**A comparison of change in volume per atom, density of states near the Fermi level and distance to the site's neighbours across point defects in crystals that contain titanium**

This section turns to 12 point defects in crystals that contain titanium, whose change in volume per atom, density of states near the Fermi level and distance to the site's neighbours were computed with r2SCAN as implemented in VASP 6.6.1 and are listed in the table that follows.

```
crystal     crystal structure                      defect  change in volume (%)  DOS within 0.4 eV of the Fermi level (states/eV per atom)  mean distance to neighbours (Å)
TiAl3                  I4/mmm                       25% V                  -1.8                                                        0.4                             2.76
Ti3Cu              Cu3Au type   W-doped, cell of 32 atoms                  -0.4                                                        1.3                             2.78
Ti2O                CdI2 type  Mo-doped, cell of 27 atoms                   0.1                                                        0.4                             2.24
TiRu5W4                P4/mmm                    12.5% Ta                   0.6                                                        0.8                             2.80
Ti                        hcp                    4.17% Mg                   0.6                                                        1.1                             2.93
Hf2Ti3NbN6               C2/m                     16.7% C                   1.1                                                        0.4                             2.19
TiNbC2                   R-3m                     12.5% B                   1.2                                                        0.3                             2.23
Ti4CN3                   Cmmm                     8.33% F                   1.4                                                        0.4                             2.30
Ti2Cu                  I4/mmm                    11.1% Au                   1.5                                                        0.6                             2.81
HfTiW4                  F-43m                      25% Nb                   1.9                                                        0.6                             2.69
TiPdPt2Si4                 Pm                    12.5% Sb                   4.4                                                        0.5                             2.75
Ti2CN                    R-3m                      25% Pb                  19.0                                                        0.1                             2.68
```

As a rough tendency, rather than a strict rule, the distance to the site's neighbours is larger for those crystals whose density of states near the Fermi level is higher. Hf2Ti3NbN6 with 16.7% C runs against this tendency: its density of states near the Fermi level of 0.4 states/eV per atom is higher than that of Ti2CN with 25% Pb (0.1 states/eV per atom), yet its distance to the site's neighbours, 2.19 Å, is smaller than the 2.68 Å found for Ti2CN with 25% Pb.